Mean nearest-neighbour distance and band gap of crystals that contain sulfur

We ran PBE+D3(BJ) calculations in CP2K for 7 crystals that contain sulfur. The table shows the resulting mean nearest-neighbour distance and band gap.

```
crystal,mean nearest-neighbour distance (Å),band gap (eV)
CaS3 (Pmm2),2.4718,0.000
Sb2TeS2 (I4/mmm),2.8575,0.000
SnS2 (P4_2/nmc),2.4444,0.728
Zn3CdTeS3 (Pmm2),2.4185,0.887
Cu4SO (P-43m),1.9039,1.119
BPS4 (I222),1.9544,1.810
LiInS2 (Pna2_1),2.4192,2.233
```

As a rule, a larger band gap comes with a smaller mean nearest-neighbour distance. There may be exceptions. Take LiInS2 and Cu4SO. The band gap of LiInS2 is larger (2.233 eV vs. 1.119 eV), but its mean nearest-neighbour distance is larger (2.4192 Å vs. 1.9039 Å). This goes against the trend.